**Table of refractive index and mean nearest-neighbour distance for crystals of space group R3c**

I ran PBEsol calculations in the unnamed plane-wave code for 8 crystals of space group R3c, and the table gives their refractive index and mean nearest-neighbour distance.

\begin{tabular}{lrr}
\hline
crystal & long-wavelength refractive index & mean nearest-neighbour distance (Å) \\
\hline
ScAlO3 & 2.057 & 1.91 \\
ZnSiO3 & 2.016 & 1.82 \\
NaTaO3 & 2.272 & 2.04 \\
AlInS3 & 2.890 & 2.42 \\
ScInO3 & 2.198 & 2.07 \\
SrTiO3 & 2.478 & 2.04 \\
LiTaO3 & 2.258 & 1.94 \\
ScGaO3 & 2.166 & 1.96 \\
\hline
\end{tabular}

Where the mean nearest-neighbour distance is larger, the refractive index is mostly higher too. The tendency does not hold for ScInO3 and NaTaO3. With 2.07 Å against 2.04 Å, ScInO3 has the larger mean nearest-neighbour distance, but its refractive index, 2.198, is lower than that of NaTaO3, 2.272.

Along ScAlO3 1.91 Å, ScGaO3 1.96 Å, ScInO3 2.07 Å, where one element moves down its group, the mean nearest-neighbour distance rises step by step. At the top of the mean nearest-neighbour distance range is AlInS3 with 2.42 Å, and at the bottom is ZnSiO3 with 1.82 Å.